# Band gaps of crystals that contain indium: calculated values

Listed below are 10 crystals that contain indium with their band gaps. These are calculated values, obtained with PBE+D3(BJ) in ABINIT. Unlike the other columns, the mean atomic mass is taken from the formula rather than from the calculations.

| crystal | band gap (eV) | mean atomic mass (u) |
|---|---|---|
| InTe (P6_3/mmc) | 0.231 | 121.21 |
| In2Se3 (Pnma) | 0.805 | 93.31 |
| In2IBrO2 (P4mm) | 0.000 | 78.07 |
| Ga4In4Se5S3 (P3m1) | 0.592 | 76.83 |
| InS (NiAs type) | 0.000 | 73.44 |
| In2PN (P-4m2) | 0.000 | 68.66 |
| InAuH4 (Cmmm) | 0.000 | 52.64 |
| InAgP2O6 (C2) | 1.062 | 38.06 |
| Al2InB3N6 (Amm2) | 1.691 | 23.77 |
| InB7N8 (Pmm2) | 0.000 | 18.91 |

In this table, the band gap and the mean atomic mass do not appear to be related in any clear way.

I should add that these calculations say nothing about whether every one of these crystals can be made. Some are known only on paper.